### Maximum shift of a host atom, outward shift of the neighbours and defect formation energy of niobium vacancies in crystals that contain tungsten

For 6 niobium vacancies in crystals that contain tungsten we have calculated the maximum shift of a host atom, outward shift of the neighbours and defect formation energy with PET-OMat-S, using UPET, and the results are collected in the following table.

```
crystal    crystal structure                                                defect  max. shift of a host atom (Å)  mean outward shift of neighbours (Å)  defect formation energy (eV)
Nb2Co9W                  R3m            Nb vacancy (site 2 of 2), cell of 35 atoms                          0.100                                 -0.08                          4.08
NbWSi4                  Cmmm                          Nb vacancy, cell of 35 atoms                          0.074                                 -0.04                          4.04
NbWSi3Ge                  Pm  Nb vacancy (next to 2 Ge and 8 Si), cell of 23 atoms                          0.107                                 -0.04                          3.76
Nb3WSi8                 Immm            Nb vacancy (site 2 of 2), cell of 35 atoms                          0.063                                  0.01                          4.73
Hf2Nb3WN6               P3m1            Nb vacancy (site 2 of 3), cell of 47 atoms                          0.068                                  0.06                          0.77
NbWSeS3                    –                   Nb vacancy, sheet, cell of 35 atoms                          0.111                                  0.06                          6.46
```

Setting the outward shift of the neighbours beside the defect formation energy, we see no recognizable trend in the values of this table. The defect energies are for neutral defects, with atoms exchanged with the pure elements.